Listed below are 9 films that contain sulfur. For each, the mean nearest-neighbour distance and electron affinity were obtained by calculation with HSE06 in VASP.

```
crystal            crystal structure    film  mean nearest-neighbour distance (Å)  electron affinity (eV)
SnS2(110)                      I-42d  10.1 Å                                 2.34                     4.6
K2S3(100)                     Cmc2_1   3.6 Å                                 2.45                     2.6
RhSbS(001)                     P2_13   6.0 Å                                 2.36                     4.3
Ga4CdSb4S(11-20)                 R3m   4.3 Å                                 2.52                     3.5
Cu2SiSeS2(010)                  Imm2  16.5 Å                                 2.19                     3.8
AgPbAsS3(001)                 P2_1/c   7.2 Å                                 2.40                     3.4
MgZn3Cd2S6(10-10)               P31m  17.6 Å                                 2.37                     3.6
MgS(11-20)                  wurtzite   6.0 Å                                 2.38                     2.6
ZnHgS2(11-20)                    R3m   4.0 Å                                 2.32                     3.6
```

A larger electron affinity goes, as a rule, with a smaller mean nearest-neighbour distance. Of Ga4CdSb4S(11-20) and MgS(11-20), it is Ga4CdSb4S(11-20) that has the larger electron affinity (3.5 eV, against 2.6 eV for MgS(11-20)). Its mean nearest-neighbour distance, however, is larger: 2.52 Å against 2.38 Å.